**Calculated density of states near the Fermi level, maximum atomic orbital moment and maximum atomic spin moment of crystals that contain chromium**

I calculated the density of states near the Fermi level, maximum atomic orbital moment and maximum atomic spin moment for 10 crystals that contain chromium with PBEsol+SOC, using VASP 6.6.1, and list the results below. The crystal structures were relaxed beforehand with PBEsol. Unlike the other columns, the mean atomic mass is fixed by the formula.

| crystal | structure | DOS within 0.2 eV of the Fermi level (states/eV per atom) | max. orbital moment of an atom (μB) | mean atomic mass (u) | max. spin moment of an atom (μB) |
|---|---|---|---|---|---|
| CrB2 | P6/mmm | 0.9 | 0.014 | 24.5 | 0.7 |
| Mn8Cr | I4/mmm | 1.8 | 0.005 | 54.6 | 1.0 |
| MnCrGe | P6_3/mmc | 1.3 | 0.024 | 59.9 | 1.1 |
| CrRh3 | Cu3Au type | 0.9 | 0.019 | 90.2 | 1.7 |
| CrCoGe | P6_3/mmc | 1.0 | 0.027 | 61.2 | 1.7 |
| CrNiGe | P6_3/mmc | 0.8 | 0.014 | 61.1 | 1.7 |
| CrCo2Ge | Heusler | 0.6 | 0.025 | 60.6 | 2.1 |
| TiCrO3 | R3c | 0.5 | 0.031 | 29.6 | 2.1 |
| SrCrO2 | P4/mmm | 0.7 | 0.042 | 42.9 | 2.6 |
| Cr2CoSe4 | C2/m | 0.5 | 0.074 | 68.4 | 2.9 |

I see a general tendency for maximum atomic orbital moment and maximum atomic spin moment to increase together. MnCrGe goes against this. Its maximum atomic orbital moment is larger than that of CrNiGe (0.024 μB against 0.014 μB), yet its maximum atomic spin moment is smaller (1.1 μB against 1.7 μB). Mean maximum atomic spin moment: 2.2 μB for the 3 crystals that contain cobalt, 1.6 μB for the rest. The maximum atomic spin moment is largest for Cr2CoSe4 and smallest for CrB2.